Calculated maximum atomic spin moment and maximum gap near the Fermi level of point defects in crystals that contain oxygen

The table lists the maximum atomic spin moment and maximum gap near the Fermi level of 7 point defects in crystals that contain oxygen, all calculated with r2SCANh in VASP. Relaxation of the crystal structures had been done beforehand with r2SCAN.

```
crystal     crystal structure                                     defect  max. spin moment of an atom (μB)  max. gap near the Fermi level (eV)
CaWO4                  I4_1/a                 Nb-doped, cell of 24 atoms                               0.2                               4.436
Ta2O5                    C2/c  O vacancy (site 2 of 3), cell of 27 atoms                               0.0                               3.150
K2Al2Sb2O7              P-3m1                 Pb-doped, cell of 26 atoms                               0.3                               3.051
Na2MgC2O6                 R-3                 Pb-doped, cell of 44 atoms                               0.2                               2.965
BaTiSi3O9               P-6c2          Ti interstitial, cell of 29 atoms                               2.3                               2.923
Na2BiSbO4                  C2                  N-doped, cell of 32 atoms                               0.3                               1.372
Zn2Ni3O8               P6_3mc          Zn interstitial, cell of 27 atoms                               0.9                               1.035
```

Where the maximum gap near the Fermi level is larger, the maximum atomic spin moment is usually smaller. The tendency does not hold for Nb-doped CaWO4 and the O vacancy in Ta2O5. Of the two, Nb-doped CaWO4 has the larger maximum gap near the Fermi level (4.436 eV against 3.150 eV), while its maximum atomic spin moment is larger: 0.2 μB against 0.0 μB. Although the maximum gap near the Fermi level of Pb-doped Na2MgC2O6 (2.965 eV) is close to that of the Ti interstitial in BaTiSi3O9 (2.923 eV), the maximum atomic spin moments are clearly apart, 0.2 μB and 2.3 μB. The maximum gap near the Fermi level ranges from 1.035 eV for the Zn interstitial in Zn2Ni3O8 to 4.436 eV for Nb-doped CaWO4.